10 crystals of space group F-43m that contain chlorine. Columns: electronic permittivity, lattice parameter a and band gap. Values calculated with PBEsol, run in VASP 6.6.1.

```
crystal      electronic relative permittivity    a (Å)  band gap (eV)
CsRbTl2Cl6                              5.399  11.0109            0.7
CsRbAgSbCl6                             4.794  10.5362            1.1
CsKAgSbCl6                              4.772  10.5205            1.1
Li4ZnCdCl8                              3.232  10.4139            3.9
CsKSnCl6                                2.970  10.1604            2.5
CsRbLiInCl6                             3.148  10.1585            2.9
CsTlSnCl6                               3.470  10.1002            2.5
CsRbPtCl6                               3.290  10.0496            1.9
CsRbPdCl6                               3.621  10.0119            1.3
RbKPtCl6                                3.397   9.8001            1.7
```

Crystals with a larger band gap mostly have a lower electronic permittivity. Exception: Li4ZnCdCl8 has the larger band gap (3.9 eV vs 2.5 eV for CsKSnCl6), but its electronic permittivity is higher (3.232 vs 2.970).